This table covers 13 elemental crystals. For each, it gives the density and volume per atom. We calculated them with PBEsol+SOC in the unnamed plane-wave code.

| crystal | structure | density (g/cm³) | volume per atom (Å³) |
|---|---|---|---|
| Rb | bcc | 1.612 | 88.0 |
| Cs | bcc | 2.045 | 107.9 |
| Nb | bcc | 8.805 | 17.5 |
| Sb | R-3m | 6.694 | 30.2 |
| Bi | R-3m | 9.807 | 35.4 |
| Si | diamond | 2.326 | 20.1 |
| Ag | fcc | 10.751 | 16.7 |
| Ta | bcc | 16.991 | 17.7 |
| Ga | C2/c | 6.407 | 18.1 |
| Mo | bcc | 10.402 | 15.3 |
| Pd | fcc | 12.113 | 14.6 |
| In | I4/mmm | 7.476 | 25.5 |
| Sn | I4_1/amd | 7.350 | 26.8 |

In this table, the density of Ta is the highest, at 16.991 g/cm³. That of Rb is the lowest, at 1.612 g/cm³. In most cases, a higher density comes with a smaller volume per atom.

Bi and Ga go against this trend. Bi has the higher density of the two, 9.807 g/cm³ against 6.407 g/cm³. Yet its volume per atom is larger: 35.4 Å³ against 18.1 Å³. Why is Bi denser than Ga despite its larger volume per atom? Its mean atomic mass is higher: 209.0 u against 69.7 u. That is the whole reason.